### Screening results: band gap, surface energy and ionisation energy for films with (100) faces that contain phosphorus

Using Quantum ESPRESSO with LDA, we computed the band gap, surface energy and ionisation energy for a set of 10 films with (100) faces that contain phosphorus, listed in the table that follows.

| crystal | crystal structure | film | band gap (eV) | surface energy (J/m²) | ionisation energy (eV) |
|---|---|---|---|---|---|
| LiZrSiP(100) | P4/nmm | 3.5 Å | 0.37 | 1.7 | 3.98 |
| GaAlP2(100) | P-4m2 | 17.3 Å | 0.93 | 1.0 | 5.63 |
| In3AsP2(100) | Imm2 | 6.3 Å | 0.39 | 0.8 | 5.26 |
| GaIn2P3(100) | Imm2 | 8.0 Å | 1.16 | 0.8 | 5.41 |
| Ga3SbAsP(100) | Imm2 | 4.0 Å | 0.82 | 0.6 | 4.89 |
| Al2Ga2InP5(100) | Imm2 | 3.9 Å | 1.60 | 0.8 | 5.63 |
| P3N5(100) | Imm2 | 5.2 Å | 1.72 | 2.4 | 6.95 |
| In3As2P(100) | C2 | 12.6 Å | 0.65 | 0.7 | 5.11 |
| Ga3AsP2(100) | I-4m2 | 7.7 Å | 0.92 | 0.9 | 5.32 |
| In3SbAsP(100) | Imm2 | 4.3 Å | 0.94 | 0.5 | 4.91 |

Crystals with a higher ionisation energy mostly have a larger band gap as well, though the trend is not strict. Compare In3AsP2(100) with Ga3SbAsP(100): the ionisation energy is higher for In3AsP2(100) (5.26 eV against 4.89 eV), while the band gap is smaller (0.39 eV against 0.82 eV). We also see an exception in Ga3AsP2(100) compared with In3SbAsP(100). At 5.32 eV, Ga3AsP2(100) has a higher ionisation energy than In3SbAsP(100) (4.91 eV), but a smaller band gap (0.92 eV against 0.94 eV). The 5 crystals that contain arsenic have a mean band gap of 0.74 eV, compared with 1.16 eV for the rest.